This table lists 9 single layers with their electron affinity and ionisation energy. All values were calculated with WC in Quantum ESPRESSO 7.5. Before these calculations, the crystal structures had been relaxed with PBEsol.

| crystal | electron affinity (eV) | ionisation energy (eV) |
|---|---|---|
| Sn2SeS | 3.35 | 4.3 |
| GeS | 3.39 | 4.6 |
| GeTe | 4.54 | 4.6 |
| HfTeSe | 4.72 | 4.8 |
| PbTe | 4.27 | 5.0 |
| Sc2GeTe4 | 4.54 | 5.3 |
| PbBi2Te4 | 4.43 | 5.4 |
| SnSiO3 | 1.86 | 5.6 |
| CdPbBr4 | 3.73 | 6.7 |

As far as this table goes, electron affinity does not follow ionisation energy in any clear way.